# Band gap and density for a set of crystals of space group I-4

For 9 crystals of space group I-4, the band gap and density given here were calculated with PBEsol+D3, using SIESTA.

```
crystal     band gap (eV)  density (g/cm³)
BPO4                 7.57             2.95
Mg5Te4Se             2.51             3.75
AlGaCu2S4            1.57             4.04
AlIn4SbP4            0.91             4.72
HgAl2Se4             1.65             5.43
Zn2GeSnAs4           0.15             5.50
Al2HgTe4             1.26             5.88
Ga5Sb4N              0.00             5.93
In2HgTe4             0.51             6.70
```

Among the crystals listed, In2HgTe4 has the highest density, at 6.70 g/cm³, and BPO4 the lowest, at 2.95 g/cm³. Taken as a whole, the data suggest that a larger band gap is usually accompanied by a lower density. The tendency does not hold for HgAl2Se4 and AlGaCu2S4. With a band gap of 1.65 eV, HgAl2Se4 exceeds AlGaCu2S4 (1.57 eV) in this respect, but its density of 5.43 g/cm³ is higher than that of AlGaCu2S4, which is 4.04 g/cm³. Averaged over the 3 crystals that contain mercury, the density is 6.00 g/cm³. For the others it is 4.48 g/cm³.